**Films that contain silicon: calculated density of states near the Fermi level and surface energy**

The density of states near the Fermi level and surface energy shown here for 8 films that contain silicon were obtained by calculation, with PBEsol as the method and ABINIT as the program.

```
crystal         crystal structure    film  DOS within 0.2 eV of the Fermi level (states/eV per atom)  surface energy (J/m²)
CaSi2(11-20)                 R-3m   3.8 Å                                                       0.47                  0.951
PtSi(100)                    Pnma   5.6 Å                                                       0.55                  1.749
Si5C(100)                    Imm2   5.3 Å                                                       0.55                  1.515
TiSi2(100)                   Fddd   4.8 Å                                                       0.62                  2.227
Ba3Al2Si2(010)               Immm  10.0 Å                                                       0.70                  0.749
TiSi(100)                    Cmmm   9.0 Å                                                       0.76                  1.760
ZrSi(010)                    Cmcm   9.9 Å                                                       0.91                  2.244
Ti2SiC(100)                  Imm2   4.4 Å                                                       0.91                  2.325
```

On the whole, crystals with a higher density of states near the Fermi level also have a higher surface energy, though the pattern is not without exceptions. The tendency does not always hold. For Ba3Al2Si2(010) the density of states near the Fermi level is 0.70 states/eV per atom, for PtSi(100) it is 0.55 states/eV per atom. The surface energy of Ba3Al2Si2(010) is 0.749 J/m², which is lower than the 1.749 J/m² of PtSi(100).

Of all the crystals listed, Ti2SiC(100) has the highest surface energy (2.325 J/m²) and Ba3Al2Si2(010) the lowest (0.749 J/m²). Averaged over the 3 crystals that contain titanium, the surface energy comes to 2.104 J/m². For the remaining crystals the mean is 1.442 J/m².